For 12 films with (010) faces that contain niobium, the surface energy, density of states near the Fermi level and mean nearest-neighbour distance were calculated with r2SCAN. The calculations were run in the unnamed code, and the results are collected in the table.

| crystal | crystal structure | film | surface energy (J/m²) | DOS within 0.2 eV of the Fermi level (states/eV per atom) | mean nearest-neighbour distance (Å) |
|---|---|---|---|---|---|
| TiNbO4(010) | Cmmm | 10.2 Å | 0.70 | 0.57 | 1.9324 |
| HfNbO4(010) | Pmmn | 5.4 Å | 1.48 | 0.32 | 2.0384 |
| HfTiNbN3(010) | Imm2 | 6.5 Å | 1.56 | 0.29 | 2.1136 |
| TiNb2N3(010) | Cmcm | 22.9 Å | 2.22 | 0.40 | 2.1573 |
| ZrHfNbN3(010) | Imm2 | 6.8 Å | 1.60 | 0.33 | 2.1735 |
| Nb2AsP(010) | Imm2 | 8.5 Å | 2.66 | 0.65 | 2.5206 |
| Nb2VSn(010) | Ama2 | 3.7 Å | 2.09 | 0.96 | 2.5462 |
| Nb4As3P(010) | Cm | 6.8 Å | 2.15 | 0.37 | 2.5498 |
| TiNbMo2(010) | Imm2 | 6.7 Å | 2.66 | 1.24 | 2.6390 |
| Nb2Mo3(010) | C2/m | 13.5 Å | 2.81 | 0.71 | 2.7018 |
| TaNb(010) | Cmmm | 4.6 Å | 2.42 | 1.35 | 2.7048 |
| NbWMo2(010) | Cmm2 | 6.8 Å | 3.09 | 0.92 | 2.7075 |

For NbWMo2(010), a surface energy of 3.09 J/m² is calculated, which is the highest in the table. The lowest surface energy is that of TiNbO4(010), 0.70 J/m². In general, the surface energy is higher where the mean nearest-neighbour distance is larger.

Nb2VSn(010) and TiNb2N3(010) go against this. Although the mean nearest-neighbour distance of Nb2VSn(010) (2.5462 Å) is larger than that of TiNb2N3(010) (2.1573 Å), a lower surface energy is obtained for Nb2VSn(010): 2.09 J/m² against 2.22 J/m². Among the listed crystals, 3 contain molybdenum. Their mean surface energy is 2.85 J/m², against 1.88 J/m² for the others.